## Electron affinity, minimum direct gap and ionisation energy for a set of films with (11-20) faces

For 11 films with (11-20) faces, the table gives the electron affinity, minimum direct gap and ionisation energy as calculated with PW91. The calculations were run in GPAW 26.7.0. The relaxation of the structures was done separately, with PBE, before these calculations.

| crystal | crystal structure | film | electron affinity (eV) | minimum direct gap (eV) | ionisation energy (eV) |
|---|---|---|---|---|---|
| Li4IN(11-20) | R-3m | 5.8 Å | 1.975 | 1.7 | 3.689 |
| Si5Sn(11-20) | P3m1 | 6.0 Å, H-capped | 3.424 | 1.5 | 4.918 |
| MgZnSe2(11-20) | P3m1 | 6.2 Å | 3.599 | 2.5 | 6.052 |
| MgZn3Se2S2(11-20) | P3m1 | 8.0 Å | 3.742 | 2.3 | 6.064 |
| Zn2TeSe(11-20) | R3m | 8.4 Å | 3.855 | 1.7 | 5.508 |
| Ge2SnTe2Se(11-20) | P3m1 | 4.2 Å | 3.992 | 1.0 | 4.835 |
| AlIn2AsP2(11-20) | P3m1 | 10.4 Å | 4.074 | 1.3 | 5.220 |
| InN(11-20) | wurtzite | 3.6 Å | 4.455 | 1.3 | 5.526 |
| In2AsP(11-20) | R3m | 6.4 Å | 4.479 | 0.9 | 5.109 |
| GaInS3(11-20) | R3c | 12.9 Å | 4.871 | 1.3 | 6.196 |
| Ga2S3(11-20) | R-3c | 9.3 Å | 5.716 | 0.7 | 6.378 |

The minimum direct gap and the electron affinity mostly move in opposite directions here: when the minimum direct gap is larger, the electron affinity tends to be smaller. Compare MgZnSe2(11-20) and Li4IN(11-20): the minimum direct gap is larger for MgZnSe2(11-20) (2.5 eV, against 1.7 eV), but the electron affinity is larger (3.599 eV, against 1.975 eV). On average, the minimum direct gap is 2.2 eV for the 3 crystals that contain zinc and 1.2 eV for the remaining ones.